**Summary of elastic constant C33 and elastic constant C11 in crystals that contain tantalum**

The table lists elastic constant C33 and elastic constant C11 for 7 crystals that contain tantalum, calculated with PBEsol in the unnamed plane-wave code.

```
crystal       structure  C33 (GPa)  C11 (GPa)
Li4TaV2BiO12         R3        219        185
HfTa2SiC4          P3m1        252        306
Ta2Si3Ge           P4mm        408        277
KNaTa2O6         P4/mmm        463        461
TaCrC2             R-3m        511        529
Hf2TiTaN4         I-4m2        673        676
TaWCN              P3m1        895        687
```

Where the elastic constant C33 is higher, the elastic constant C11 is usually higher too. An exception: Ta2Si3Ge has the higher elastic constant C33 (408 GPa against 252 GPa for HfTa2SiC4) but a lower elastic constant C11 (277 GPa against 306 GPa). TaWCN shows the highest elastic constant C11 here (687 GPa), while Li4TaV2BiO12 shows the lowest (185 GPa).